# A survey of crystals of space group R3m: computed densities of states near the Fermi level

Calculations with CP2K 2026.2 at the LDA level supply the densities of states near the Fermi level of the 18 crystals of space group R3m assembled in the table. The geometries entering these calculations stem from an earlier relaxation with PBE. The mean atomic mass given in the table is not a calculated result but follows directly from the chemical formula.

| crystal | DOS within 0.2 eV of the Fermi level (states/eV per atom) | mean atomic mass (u) |
|---|---|---|
| CdSnTe3 | 0.558 | 123 |
| Si5Pb3 | 0.090 | 95 |
| In5As4N | 0.109 | 89 |
| NiSnAs2 | 0.630 | 82 |
| Ga2In2As3N | 0.086 | 76 |
| CdSiAs2 | 0.305 | 73 |
| GaInAsN | 0.116 | 68 |
| ZnNiIN | 0.539 | 66 |
| Y2Ni3PCl | 0.513 | 60 |
| Si4Ge5Sn | 0.056 | 59 |
| AlBSbAs | 0.195 | 59 |
| CdGeN2 | 0.133 | 53 |
| CoNiSi3Ge | 0.203 | 46 |
| Zn2CdCu2O5 | 0.577 | 45 |
| GaInCuO4 | 0.226 | 45 |
| Mn2SbAsO6 | 0.150 | 40 |
| TiMoHN | 0.466 | 40 |
| SnC4 | 0.293 | 33 |

No consistent connection between the density of states near the Fermi level and the mean atomic mass emerges from these data.